Effective electron mass, band gap and volume per atom in crystals of four elements

Calculations with AM05+U in VASP gave the effective electron mass, band gap and volume per atom of 9 crystals of four elements. The table shows the results. The formula alone gives the mean atomic mass. No calculation is needed for it.

| crystal | structure | electron mass (mₑ) | band gap (eV) | mean atomic mass (u) | volume per atom (Å³) |
|---|---|---|---|---|---|
| GaCuSeS | Cc | 0.13 | 1.17 | 61.08 | 19.978 |
| Zn2Cd2SeS3 | P3m1 | 0.15 | 1.44 | 66.34 | 22.561 |
| Al2CuAgS4 | I-42m | 0.23 | 1.62 | 44.20 | 19.434 |
| Mg2ZrTiO6 | P4/mmm | 0.28 | 0.68 | 28.37 | 12.496 |
| TiGe2SnO6 | P4/mmm | 0.29 | 1.58 | 40.78 | 12.282 |
| ZrTiPb2O6 | Pmm2 | 0.32 | 2.35 | 64.95 | 13.650 |
| GaInCu2O4 | P-3m1 | 0.40 | 0.69 | 46.95 | 12.316 |
| ScGaCu2O4 | P-3m1 | 0.45 | 1.35 | 38.22 | 11.805 |
| Sr2MnSnO6 | P-3m1 | 1.48 | 2.12 | 44.49 | 14.204 |

There is an inverse trend between the volume per atom and the effective electron mass. Crystals with a larger volume per atom mostly show a smaller effective electron mass. Sr2MnSnO6 and TiGe2SnO6 go against this trend. Sr2MnSnO6 has the larger volume per atom of the two, 14.204 Å³ against 12.282 Å³. Yet its effective electron mass is larger: 1.48 mₑ against 0.29 mₑ. A mean effective electron mass of 0.17 mₑ holds for the 3 crystals that contain sulfur. The other crystals have a mean effective electron mass of 0.54 mₑ. The effective electron mass ranges from 0.13 mₑ for GaCuSeS to 1.48 mₑ for Sr2MnSnO6.